**Crystals of space group C2/m: minimum optical phonon frequency and effective electron mass**

For each of 8 crystals of space group C2/m, minimum optical phonon frequency and effective electron mass are given. These were obtained with PBEsol, run in VASP.

```json
[
  {"crystal": "YAlInN3", "min. optical phonon at Γ (cm⁻¹)": 107.01, "electron mass (mₑ)": 0.174},
  {"crystal": "In2Ge2O7", "min. optical phonon at Γ (cm⁻¹)": -54.97, "electron mass (mₑ)": 0.235},
  {"crystal": "Mg3ZnSe4", "min. optical phonon at Γ (cm⁻¹)": 69.81, "electron mass (mₑ)": 0.261},
  {"crystal": "Al4SiO8", "min. optical phonon at Γ (cm⁻¹)": 174.48, "electron mass (mₑ)": 0.394},
  {"crystal": "YGaO3", "min. optical phonon at Γ (cm⁻¹)": -48.16, "electron mass (mₑ)": 0.400},
  {"crystal": "ScGaCu2O4", "min. optical phonon at Γ (cm⁻¹)": 75.62, "electron mass (mₑ)": 0.480},
  {"crystal": "AlGaS3", "min. optical phonon at Γ (cm⁻¹)": -56.01, "electron mass (mₑ)": 0.597},
  {"crystal": "NaN3", "min. optical phonon at Γ (cm⁻¹)": 122.06, "electron mass (mₑ)": 1.083}
]
```

Of all entries, Al4SiO8 has the highest minimum optical phonon frequency (174.48 cm⁻¹) and AlGaS3 the lowest (-56.01 cm⁻¹). No consistent trend links the minimum optical phonon frequency to the effective electron mass across these crystals. The mean minimum optical phonon frequency is -9.52 cm⁻¹ for the 3 crystals that contain gallium and 83.68 cm⁻¹ for all others.

Any frequency given as negative is imaginary. The presence of such a mode indicates that the structure is unstable in this form.